Results for crystals with the wurtzite structure: elastic constant C33, lattice parameter c and shear modulus

Using SIESTA at the RPBE level, the elastic constant C33, lattice parameter c and shear modulus were computed for 7 crystals with the wurtzite structure, and the table below reports them.

| crystal | C33 (GPa) | c (Å) | shear modulus (GPa) |
|---|---|---|---|
| GaN | 314.91 | 5.300 | 94.31 |
| GaP | 159.67 | 6.485 | 47.57 |
| AlSb | 104.04 | 7.283 | 29.72 |
| ZnTe | 85.69 | 7.208 | 21.81 |
| HgTe | 66.56 | 7.623 | 13.72 |
| CdTe | 55.66 | 7.705 | 12.39 |
| MgTe | 53.05 | 7.590 | 11.95 |

Of the crystals in the table, GaN has the highest shear modulus, at 94.31 GPa, and MgTe the lowest shear modulus, at 11.95 GPa. Every crystal holds the same place in the ordering by elastic constant C33 as in the ordering by shear modulus. For the 4 entries that contain tellurium, the shear modulus averages 14.97 GPa, compared with 57.20 GPa for all other entries.